Computed values of transverse speed of sound, maximum zone-centre phonon frequency without LO shift and elastic constant C13 for crystals of four elements

Listed here are 10 crystals of four elements together with their transverse speed of sound, maximum zone-centre phonon frequency without LO shift and elastic constant C13, each value having been calculated at the PET-OMAD-S level in UPET.

| crystal | transverse speed of sound (km/s) | max. phonon at Γ, no LO shift (cm⁻¹) | C13 (GPa) |
|---|---|---|---|
| Cu2HgPbTe4 (I-42m) | 1.368 | 181.09 | 41 |
| In3CuSb2Se2 (P-4m2) | 1.765 | 193.12 | 41 |
| Mg3CdTeS3 (P3m1) | 2.117 | 362.35 | 36 |
| Ga4In3Sb2As5 (R3m) | 2.176 | 249.02 | 30 |
| Ga3In2AsN6 (P3m1) | 2.688 | 688.09 | 85 |
| NbVCO (R3m) | 3.236 | 740.38 | 167 |
| Al2Ga3InP6 (P3m1) | 3.263 | 443.65 | 40 |
| Hf2NbCN2 (I4mm) | 3.632 | 613.29 | 107 |
| TiTaWC3 (I4mm) | 3.650 | 716.17 | 137 |
| Sc2AlInN4 (P4/mmm) | 4.881 | 738.98 | 117 |

As a rule, those crystals whose maximum zone-centre phonon frequency without LO shift is higher also have a transverse speed of sound that is higher. Not every crystal fits. Ga3In2AsN6 has a higher maximum zone-centre phonon frequency without LO shift than Al2Ga3InP6 (688.09 cm⁻¹ against 443.65 cm⁻¹), but a lower transverse speed of sound (2.688 km/s against 3.263 km/s). A mean maximum zone-centre phonon frequency without LO shift of 689.95 cm⁻¹ is found for the 3 entries that contain carbon, against 408.04 cm⁻¹ for the rest of the table.